Calculated values of mean nearest-neighbour distance and maximum zone-centre phonon frequency without LO shift for 19 crystals that contain vanadium are collected in the table. The calculations used MACE-MPA-0 in MACE. Unlike the other columns, the mean atomic mass comes from the formula, not from the calculations.

\begin{tabular}{lrrrr}
\hline
crystal & structure & mean atomic mass (u) & mean nearest-neighbour distance (Å) & max. phonon at Γ, no LO shift (cm⁻¹) \\
\hline
NbVSe4 & Cmmm & 76.62 & 2.51 & 217 \\
VFe3N & P4/mmm & 46.50 & 2.05 & 557 \\
V2O5 & Cmmm & 25.98 & 1.84 & 623 \\
VZn4AlO8 & P2/m & 33.39 & 1.92 & 697 \\
V3MoSi2 & Fmm2 & 50.82 & 2.45 & 322 \\
TiV & I4\_1/amd & 49.40 & 2.69 & 158 \\
TaVN2 & P-6 & 64.98 & 2.02 & 498 \\
TiVC & P4/nmm & 36.94 & 2.03 & 620 \\
CsV2P2 & I4/mmm & 59.35 & 2.65 & 348 \\
Zr2VN3 & Immm & 45.90 & 2.20 & 526 \\
K2TaVO6 & Amm2 & 40.61 & 2.01 & 795 \\
V3Mn3Sn2 & Pm & 69.38 & 2.50 & 239 \\
TiNb2VO8 & Pmmm & 34.38 & 2.00 & 651 \\
KLaV2O6 & P4/mmm & 37.59 & 2.10 & 440 \\
TiV2Si2C5 & R3m & 26.60 & 1.92 & 713 \\
Ti2VCrC4 & C2/m & 30.84 & 2.07 & 690 \\
Hf2VN3 & I4/mmm & 74.99 & 2.16 & 596 \\
VCo4W3P4 & Pm & 80.17 & 2.27 & 410 \\
VCd2Rh & Heusler & 94.67 & 2.83 & 173 \\
\hline
\end{tabular}

K2TaVO6 shows the highest maximum zone-centre phonon frequency without LO shift here (795 cm⁻¹), TiV the lowest (158 cm⁻¹). In most cases, the maximum zone-centre phonon frequency without LO shift is lower where the mean nearest-neighbour distance is larger. Compare K2TaVO6 with V2O5: K2TaVO6 has the larger mean nearest-neighbour distance, 2.01 Å against 1.84 Å, and still its maximum zone-centre phonon frequency without LO shift (795 cm⁻¹) is higher than that of V2O5 (623 cm⁻¹). Likewise, Ti2VCrC4 has a larger mean nearest-neighbour distance than TaVN2 (2.07 Å vs. 2.02 Å), and still the maximum zone-centre phonon frequency without LO shift of Ti2VCrC4, 690 cm⁻¹, is higher than that of TaVN2, 498 cm⁻¹.